This table contains net spin moments per atom of 10 crystals of two elements, computed at the HSE06 level with VASP 6.6.1. All structures had previously been relaxed using PBE. The mean atomic mass is derived from the chemical formula rather than from the calculations.

```
crystal           net moment per atom (μB)  mean atomic mass (u)
MnO2 (Fd-3m)                           1.0                    29
MnSi (P2_13)                           0.5                    42
MoO2 (P4_2/mnm)                        0.7                    43
CrSn2 (P6_422)                         1.2                    96
FeGe (P2_13)                           1.1                    64
Gd2O3 (P-3m1)                          2.8                    72
CrSi2 (fluorite)                       1.1                    36
MnF2 (rutile)                          0.0                    31
CoSi (CsCl type)                       0.5                    44
MnTe2 (Pa-3)                           1.3                   103
```

The largest net spin moment per atom in the table is found for Gd2O3 (2.8 μB), the smallest for MnF2 (0.0 μB). In general, the mean atomic mass is higher where the net spin moment per atom is larger. Not all crystals follow this pattern. For CrSi2, the net spin moment per atom is 1.1 μB and thus larger than the 0.5 μB of CoSi, while the mean atomic mass of CrSi2 (36 u) is lower than that of CoSi (44 u). The 3 crystals that contain oxygen have a mean net spin moment per atom of 1.5 μB, against 0.8 μB for the remaining crystals.